Crystals of space group Pm-3n and their lattice parameter a, density and formation energy

The following table gives the lattice parameter a, density and formation energy of 15 crystals of space group Pm-3n, as calculated with PET-MAD-S 1.6 in UPET.

```
crystal,a (Å),density (g/cm³),formation energy (eV/atom)
V3Pd,4.7786,7.9,-0.13
V3Pt,4.7912,10.5,-0.48
V3Sn,4.9282,7.5,-0.10
RhMo3,4.9546,10.7,-0.03
AlMo3,4.9577,8.6,-0.25
PtMo3,4.9871,12.9,-0.11
Ti3Pd,5.0473,6.5,-0.36
Nb3Rh,5.1415,9.3,-0.31
Nb3Ga,5.1812,8.3,-0.25
Nb3Al,5.1943,7.2,-0.23
Nb3Au,5.2249,11.1,-0.12
Nb3Sb,5.2904,9.0,-0.36
Nb3In,5.3195,8.7,-0.06
Nb3Pb,5.3607,10.5,0.02
Zr3Au,5.5153,9.3,-0.37
```

The largest lattice parameter a in the table was found for Zr3Au (5.5153 Å), the smallest for V3Pd (4.7786 Å). Within this set of crystals, the density and the lattice parameter a showed no clear connection. The series Nb3Al 5.1943 Å, Nb3Ga 5.1812 Å, Nb3In 5.3195 Å gave a lattice parameter a that did not vary monotonically down the group. Averaged over the 3 crystals that contain vanadium, the lattice parameter a was 4.8327 Å, compared with 5.1812 Å for the remaining crystals.